On the density, volume per atom and Fermi velocity of crystals that contain sulfur

For 7 crystals that contain sulfur, the density, volume per atom and Fermi velocity were calculated with vdW-DF-cx using SIESTA 5.4.2, and the results are given in the following table. The mean atomic mass given in the table was not a result of the calculations but followed from the chemical formula.

| crystal | structure | mean atomic mass (u) | density (g/cm³) | volume per atom (Å³) | mean Fermi velocity (×10⁵ m/s) |
|---|---|---|---|---|---|
| GaS | zinc blende | 50.89 | 3.292 | 25.67 | 3.923 |
| GaS | NiAs type | 50.89 | 4.581 | 18.45 | 8.298 |
| NbS2 | CdI2 type | 52.34 | 4.707 | 18.47 | 4.734 |
| CdSnS2 | P4mm | 73.81 | 5.248 | 23.35 | 3.770 |
| HgSnS2 | P4mm | 95.86 | 6.611 | 24.08 | 7.184 |
| NbS | NiAs type | 62.48 | 6.761 | 15.35 | 5.297 |
| PtTeS | P3m1 | 118.25 | 9.469 | 20.74 | 4.812 |

The density ranged from 3.292 g/cm³ for GaS (zinc blende) to 9.469 g/cm³ for PtTeS. The mean atomic mass and the density generally rose together: a higher mean atomic mass mostly went with a higher density. One exception was CdSnS2, whose mean atomic mass of 73.81 u was higher than the 62.48 u of NbS, while its density, 5.248 g/cm³, was lower than that of NbS, 6.761 g/cm³. CdSnS2 was the less dense of the two even though its atoms were heavier than those of NbS. The reason was that they took up more room, with a volume per atom of 23.35 Å³ against 15.35 Å³.